# Worked example: distance to the site's neighbours and change in volume per atom of point defects in crystals that contain antimony

The table lists the distance to the site's neighbours and change in volume per atom of 6 point defects in crystals that contain antimony. All values were calculated with optB88-vdW in SIESTA 5.4.2.

| crystal | crystal structure | defect | mean distance to neighbours (Å) | change in volume (%) |
|---|---|---|---|---|
| AlInSbP | Cm | Si-doped, cell of 24 atoms | 2.49 | 0.2 |
| In4Sb3As | P-43m | N-doped, cell of 32 atoms | 2.30 | -3.4 |
| TlSbO2 | P4mm | 25% Zn, −2.25% biaxial strain in the (001) plane | 2.05 | -4.9 |
| Bi5SbTe5Se4 | P3m1 | 25% I | 3.26 | 4.1 |
| AlGa4In2Sb7 | R3m | 14.3% Se | 2.71 | -0.5 |
| GaIn3Sb4 | Cm | 12.5% S | 2.71 | -1.6 |

As a rule, the change in volume per atom is larger in the crystals whose distance to the site's neighbours is larger. The rule is not strict. The trend fails for GaIn3Sb4 with 12.5% S and Si-doped AlInSbP. Their distance to the site's neighbours values are 2.71 Å and 2.49 Å. Their change in volume per atom values are -1.6 % and 0.2 %. The change in volume per atom of GaIn3Sb4 with 12.5% S is smaller, although its distance to the site's neighbours is larger. Of all the crystals, Bi5SbTe5Se4 with 25% I has the largest change in volume per atom. It is 4.1 %. At the other end stands TlSbO2 with 25% Zn, with -4.9 %.